For 14 tellurium vacancies in crystals that contain tellurium, the outward shift of the neighbours and maximum shift of a host atom were calculated with PBE+D3(BJ) using VASP, and the results are collected in the table below.

| crystal | crystal structure | defect | mean outward shift of neighbours (Å) | max. shift of a host atom (Å) |
|---|---|---|---|---|
| InTe | P-6m2 | Te vacancy (site 1 of 2), cell of 31 atoms | −0.361 | 0.367 |
| Ga3InTe2S2 | P3m1 | Te vacancy (site 2 of 2), cell of 31 atoms | −0.299 | 0.329 |
| BiTeCl | P6_3mc | Te vacancy, +1.6% biaxial strain in the (0001) plane, cell of 23 atoms | −0.230 | 0.400 |
| Bi4Te3 | R-3m | Te vacancy (3-fold site), cell of 27 atoms | −0.203 | 0.216 |
| BiSb3Te3Se3 | Cm | Te vacancy (site 3 of 3), cell of 29 atoms | −0.166 | 0.363 |
| Sb4Te5Se | Cm | Te vacancy (site 4 of 5), cell of 29 atoms | −0.162 | 0.509 |
| BiSb3Te4Se2 | Pm | Te vacancy (next to 1 Bi and 5 Sb), cell of 29 atoms | −0.137 | 0.462 |
| Te | C2 | Te vacancy (site 1 of 2), −2% biaxial strain in the (11-20) plane, cell of 23 atoms | −0.103 | 0.370 |
| Sb2Te3 | R-3m | Te vacancy (3-fold site), +3% biaxial strain in the (0001) plane, cell of 34 atoms | −0.060 | 0.097 |
| WMoTe2S2 | P3m1 | Te vacancy (next to 3 Mo), cell of 23 atoms | −0.052 | 0.074 |
| Sn2Te2SeS | P3m1 | Te vacancy (site 2 of 2), cell of 23 atoms | −0.014 | 0.107 |
| PtTe2 | CdI2 type | Te vacancy, cell of 26 atoms | 0.108 | 0.226 |
| As2Te3 | C2/m | Te vacancy (site 2 of 3), cell of 29 atoms | 0.152 | 0.642 |
| ZrTe2 | CdI2 type | Te vacancy, +1% biaxial strain in the (0001) plane, cell of 26 atoms | 0.278 | 0.284 |

For this set of crystals, the outward shift of the neighbours neither rises nor falls consistently with the maximum shift of a host atom. Although the maximum shift of a host atom of the Te vacancy in InTe (0.367 Å) is almost equal to that of the Te vacancy in Te (0.370 Å), their outward shifts of the neighbours differ clearly, at −0.361 Å and −0.103 Å. The Te vacancy in ZrTe2 has the largest outward shift of the neighbours in the table, at 0.278 Å, whereas the smallest outward shift of the neighbours belongs to the Te vacancy in InTe, at −0.361 Å.